### Lattice parameter b, band gap and lattice parameter a computed for crystals of space group P222

For 10 crystals of space group P222, the table gives the lattice parameter b, band gap and lattice parameter a as calculated in VASP at the PBE level.

| crystal | b (Å) | band gap (eV) | a (Å) |
|---|---|---|---|
| ScInCdSe4 | 5.97 | 1.1 | 5.895 |
| AlGa2InP4 | 5.63 | 1.3 | 5.611 |
| Mg2Cd3Hg3Se8 | 6.19 | 0.4 | 6.156 |
| ZrHfSn2O8 | 5.16 | 2.8 | 5.080 |
| Mg2Cd3Hg3S8 | 5.91 | 0.9 | 5.874 |
| CdHgSeS | 6.12 | 0.0 | 6.092 |
| ZrHfNbGeO8 | 5.09 | 0.0 | 4.977 |
| CuAgHgI4 | 6.42 | 0.6 | 6.276 |
| Mg2Cd3Hg3Te8 | 6.62 | 0.4 | 6.592 |
| LiCuHgI4 | 6.37 | 0.7 | 6.296 |

The lattice parameter a ranges from 4.977 Å for ZrHfNbGeO8 to 6.592 Å for Mg2Cd3Hg3Te8. There is a tendency for the lattice parameter b to be larger when the lattice parameter a is larger. LiCuHgI4 and CuAgHgI4 go against this tendency. LiCuHgI4 has the larger lattice parameter a (6.296 Å against 6.276 Å), yet its lattice parameter b is smaller: 6.37 Å against 6.42 Å.

Band gaps calculated with PBE are usually smaller than measured ones.